Calculated maximum gap near the Fermi level, change in volume per atom, distance to the site's neighbours and substitution energy of point defects in crystals that contain mercury

For 7 point defects in crystals that contain mercury we compute the maximum gap near the Fermi level, change in volume per atom, distance to the site's neighbours and substitution energy with r2SCAN, using VASP 6.6.1, and collect the results in the table below.

| crystal | crystal structure | defect | max. gap near the Fermi level (eV) | change in volume (%) | mean distance to neighbours (Å) | substitution energy (eV) |
|---|---|---|---|---|---|---|
| MgHgSe2 | P6_3mc | Br-doped, cell of 32 atoms | 0.5 | 2.459 | 2.95 | 0.4 |
| Cd2HgF6 | P-3m1 | Cu-doped, cell of 36 atoms | 1.4 | -0.508 | 2.29 | 2.7 |
| HgTe | zinc blende | Sn-doped, cell of 32 atoms | 0.2 | -0.371 | 2.72 | 0.7 |
| Cd3HgSe2S2 | Pmm2 | Sb-doped, cell of 32 atoms | 0.3 | 1.892 | 2.73 | 2.0 |
| Cd2HgSe3 | I-4m2 | As-doped, cell of 30 atoms | 0.3 | -0.243 | 2.59 | 2.2 |
| CdHgS2 | P-4m2 | Ga-doped, cell of 32 atoms | 0.6 | -0.423 | 2.32 | 0.4 |
| MgCdHgS3 | P3m1 | In-doped, cell of 24 atoms | 1.2 | 1.297 | 2.50 | -0.4 |

For the change in volume per atom, Br-doped MgHgSe2 marks the upper end of the table at 2.459 %, and Cu-doped Cd2HgF6 marks the lower end at -0.508 %. As a rule, though not without exception, the crystals with the larger change in volume per atom also show the larger distance to the site's neighbours. Compare In-doped MgCdHgS3 with Sn-doped HgTe. The change in volume per atom of In-doped MgCdHgS3 is larger (1.297 % against -0.371 %), while its distance to the site's neighbours is smaller (2.50 Å against 2.72 Å). Averaged over the 3 crystals that contain selenium, the change in volume per atom is 1.369 %. For the rest of the table it is -0.001 %.